Crystals that contain magnesium: calculated density and minimum direct gap

Calculations with PBEsol in the unnamed plane-wave code were carried out for 14 crystals that contain magnesium, and the resulting density and minimum direct gap are collected below.

| crystal | structure | density (g/cm³) | minimum direct gap (eV) |
|---|---|---|---|
| MgSn2Pb3Te6 | C2/m | 7.264 | 0.50 |
| MgCdO2 | R-3m | 6.283 | 1.84 |
| MgZn4Cd3O8 | Cm | 5.893 | 0.44 |
| MgZn4CdO6 | Cm | 5.503 | 0.73 |
| MgInAgSe3 | Cm | 4.972 | 0.19 |
| Mg3CdSiSnO8 | R3m | 4.927 | 1.87 |
| Mg2Cd3Se5 | I-4m2 | 4.748 | 1.20 |
| MgZrN2 | P3m1 | 4.746 | 2.93 |
| Mg2Zn3TeSe4 | R3m | 4.570 | 0.51 |
| Mg3ZnTe4 | P-43m | 4.213 | 1.84 |
| SrCaMg4Sb4 | P2/m | 4.120 | 0.79 |
| MgZn4S5 | Imm2 | 3.733 | 2.26 |
| MgO | wurtzite | 2.822 | 3.36 |
| MgS | P4_2/mnm | 1.988 | 3.28 |

The density and the minimum direct gap tend to move in opposite directions, a higher density usually being accompanied by a smaller minimum direct gap. An exception is seen for MgCdO2 and Mg2Zn3TeSe4: MgCdO2 has the higher density of the two (6.283 g/cm³ against 4.570 g/cm³), yet its minimum direct gap is larger (1.84 eV against 0.51 eV).